### Crystals that contain carbon: densities of states near the Fermi level

Here are calculated values for 10 crystals that contain carbon, covering densities of states near the Fermi level, obtained with PW91 using GPAW. These calculations start from structures that had already been relaxed with PBEsol. The mean atomic mass given in the table is derived from the formula alone.

| crystal | mean atomic mass (u) | DOS within 0.2 eV of the Fermi level (states/eV per atom) |
|---|---|---|
| WMoC (Pmn2_1) | 97 | 0.538 |
| TaC (P-62m) | 96 | 0.590 |
| NbWC (Pmn2_1) | 96 | 0.443 |
| Ca3TaAs2C (P-6m2) | 66 | 0.553 |
| TaSiC2 (R3m) | 58 | 0.389 |
| ZrMoCN (P-3m1) | 53 | 0.585 |
| Si2GeC (Pmn2_1) | 35 | 0.126 |
| Si2GeC (P3m1) | 35 | 0.207 |
| Sc3NiC4 (Immm) | 30 | 0.269 |
| Si7C (P-43m) | 26 | 0.048 |

There is a general tendency for the density of states near the Fermi level to be higher where the mean atomic mass is higher, with some exceptions. This does not hold for NbWC and ZrMoCN: the mean atomic mass of NbWC is higher (96 u compared with 53 u), but its density of states near the Fermi level is lower, 0.443 states/eV per atom against 0.585 states/eV per atom. The 4 crystals that contain silicon have a mean density of states near the Fermi level of 0.193 states/eV per atom, against 0.496 states/eV per atom for the rest. The density of states near the Fermi level spans from 0.048 states/eV per atom for Si7C up to 0.590 states/eV per atom for TaC.